This table covers density and mean nearest-neighbour distance for 19 crystals that contain arsenic. The numbers come from calculations. They were run in GPAW with WC. The mean atomic mass is not a calculated result. It follows from the formula.

| crystal | structure | density (g/cm³) | mean atomic mass (u) | mean nearest-neighbour distance (Å) |
|---|---|---|---|---|
| OsAs2 | Pnnm | 11.128 | 113.4 | 2.444 |
| Sr2Au2AsP | P-6m2 | 7.935 | 112.5 | 2.786 |
| GaIn3Sb2As2 | Cm | 5.645 | 100.9 | 2.597 |
| InAs | rock salt | 6.984 | 94.9 | 2.825 |
| SrIn2As2 | P6_3/mmc | 5.559 | 93.4 | 2.790 |
| CaIn2As2 | P6_3/mmc | 5.289 | 83.9 | 2.752 |
| In2AsP | P-4m2 | 5.218 | 83.9 | 2.574 |
| In2CdSiAs4 | I-42m | 5.375 | 83.7 | 2.470 |
| Mo6As5P | P-62m | 8.668 | 81.8 | 2.498 |
| Ga4SbAs5 | I-4 | 5.147 | 77.5 | 2.506 |
| AlGaSbAs | P3m1 | 4.735 | 73.3 | 2.516 |
| GaAs | zinc blende | 5.218 | 72.3 | 2.463 |
| MgAs4 | P2_1/c | 4.667 | 64.8 | 2.486 |
| Ga2AsP | R3m | 4.678 | 61.3 | 2.397 |
| Ga2AsP | P-4m2 | 4.681 | 61.3 | 2.405 |
| Al2GaAs2P | P3m1 | 3.810 | 50.8 | 2.417 |
| MgAs2P2 | P2_1/c | 3.682 | 47.2 | 2.365 |
| Al4As3P | I-42m | 3.386 | 45.5 | 2.411 |
| Al2AsP | P-4m2 | 3.062 | 40.0 | 2.401 |

The density tends to follow the mean atomic mass. Crystals whose mean atomic mass is higher mostly have a density that is higher. An exception is SrIn2As2 compared with Mo6As5P. Its mean atomic mass is higher: 93.4 u versus 81.8 u. Its density is lower: 5.559 g/cm³ versus 8.668 g/cm³. The atoms of SrIn2As2 are heavier than those of Mo6As5P. Still, SrIn2As2 is less dense. Its volume per atom is 27.9 Å³. For Mo6As5P it is 15.7 Å³. Density is mean atomic mass divided by volume per atom. So this difference in volume explains the result. Here the density grows steadily: Al2AsP 3.062 g/cm³, Ga2AsP (P-4m2) 4.681 g/cm³, In2AsP 5.218 g/cm³. The only change is one element, going down its group.